**Lattice parameter c and mean nearest-neighbour distance results for crystals of the NiAs type**

The table below lists the lattice parameter c and mean nearest-neighbour distance of 6 crystals of the NiAs type, calculated with PBE in VASP.

```
crystal  c (Å)  mean nearest-neighbour distance (Å)
BeS       5.25                                 2.31
CuS       5.34                                 2.47
HfP       6.42                                 2.65
CdS       6.48                                 2.77
TiAl      9.25                                 2.85
MnBi      5.75                                 2.88
```

A larger mean nearest-neighbour distance mostly went together with a larger lattice parameter c. MnBi and CdS went against this trend. MnBi had the larger mean nearest-neighbour distance of the two (2.88 Å against 2.77 Å), yet its lattice parameter c was smaller: 5.75 Å against 6.48 Å. The largest mean nearest-neighbour distance in the table belonged to MnBi, at 2.88 Å, and the smallest to BeS, at 2.31 Å.